**Computed bulk modulus and shear modulus of selected crystals of space group Fd-3m**

For 7 crystals of space group Fd-3m, the table lists bulk modulus and shear modulus as calculated at the PBEsol level in VASP.

\begin{tabular}{lrr}
\hline
crystal & bulk modulus (GPa) & shear modulus (GPa) \\
\hline
CsAlSe2 & 31 & 6.35 \\
LiGa & 48 & 32.08 \\
Pt3S4 & 147 & 49.28 \\
Ni3O4 & 226 & 58.48 \\
Ni3N4 & 269 & 74.17 \\
Ta2Zn2O7 & 149 & 74.26 \\
Ge3N4 & 235 & 168.20 \\
\hline
\end{tabular}

- Crystals with a higher shear modulus mostly have a higher bulk modulus as well.
- Ta2Zn2O7 and Ni3O4 go against this: Ta2Zn2O7 has the higher shear modulus of the two (74.26 GPa against 58.48 GPa), yet its bulk modulus is lower (149 GPa against 226 GPa).
- With shear modulus values of 74.17 GPa and 74.26 GPa, Ni3N4 and Ta2Zn2O7 are almost equal in this respect, yet their bulk modulus differs clearly: 269 GPa against 149 GPa.
- At the top end of bulk modulus is Ni3N4 with 269 GPa. At the bottom end is CsAlSe2 with 31 GPa.